Listed below are 7 crystals of space group P4/mmm that contain oxygen together with their mean nearest-neighbour distance and density. These values were obtained from SevenNet-l3i5 calculations in SevenNet. The mean atomic mass is not a calculated result. It follows directly from the chemical formula.

| crystal | mean atomic mass (u) | mean nearest-neighbour distance (Å) | density (g/cm³) |
|---|---|---|---|
| NaScTi2O6 | 25.97 | 2.070 | 3.8 |
| LiTi2BiO6 | 40.76 | 2.089 | 5.8 |
| La2VRuO6 | 52.58 | 2.136 | 6.9 |
| K2BiSbO6 | 50.49 | 2.216 | 5.8 |
| KTaSO2 | 56.82 | 2.285 | 5.8 |
| TiPbSeO2 | 73.21 | 2.288 | 7.3 |
| BaCaPb2O6 | 68.78 | 2.324 | 7.2 |

At 7.3 g/cm³, the density of TiPbSeO2 is the highest in this set. That of NaScTi2O6, at 3.8 g/cm³, is the lowest. A tendency is apparent: where the density is higher, the mean atomic mass is usually higher as well.

One exception is La2VRuO6, compared with KTaSO2. Although the density of La2VRuO6 is higher (6.9 g/cm³ against 5.8 g/cm³), its mean atomic mass (52.58 u) is lower than that of KTaSO2 (56.82 u). KTaSO2 is less dense than La2VRuO6 although its atoms are heavier. The reason is that they take up more room, with a volume per atom of 16.26 Å³ against 12.57 Å³.

It should be kept in mind that these calculations do not show whether every crystal listed can be made. Some are known only on paper.